### Crystals that contain lanthanum: band gaps

The values in this table are band gaps for 10 crystals that contain lanthanum, calculated in VASP at the LAK level. All structures used here come from an earlier relaxation with PBE. The mean atomic mass column comes from the chemical formula alone, not from the calculations.

```json
[
  {"crystal": "LaOs4As12", "structure": "Im-3", "mean atomic mass (u)": 105.8, "band gap (eV)": 0.000},
  {"crystal": "LaCeB4C4", "structure": "P4/m", "mean atomic mass (u)": 37.0, "band gap (eV)": 0.000},
  {"crystal": "KLaHf2O6", "structure": "Amm2", "mean atomic mass (u)": 63.1, "band gap (eV)": 4.282},
  {"crystal": "LaYAl2O6", "structure": "P4/mmm", "mean atomic mass (u)": 37.8, "band gap (eV)": 3.768},
  {"crystal": "LaBiS3", "structure": "P3m1", "mean atomic mass (u)": 88.8, "band gap (eV)": 2.224},
  {"crystal": "La2AlCo2As", "structure": "P4mm", "mean atomic mass (u)": 82.9, "band gap (eV)": 0.000},
  {"crystal": "La4N2O3", "structure": "P-6m2", "mean atomic mass (u)": 70.2, "band gap (eV)": 0.448},
  {"crystal": "La2C3", "structure": "I-43d", "mean atomic mass (u)": 62.8, "band gap (eV)": 0.000},
  {"crystal": "LaTaPb2O6", "structure": "R-3", "mean atomic mass (u)": 83.0, "band gap (eV)": 3.387},
  {"crystal": "La2AlAgAu4", "structure": "R-3m", "mean atomic mass (u)": 150.1, "band gap (eV)": 0.000}
]
```

La2AlCo2As and LaTaPb2O6 have nearly the same mean atomic mass (82.9 u and 83.0 u), but their band gaps differ clearly, at 0.000 eV and 3.387 eV. For these crystals, knowing the mean atomic mass does not help much in guessing the band gap. The mean band gap is 2.971 eV for the 4 crystals that contain oxygen and 0.371 eV for all the others.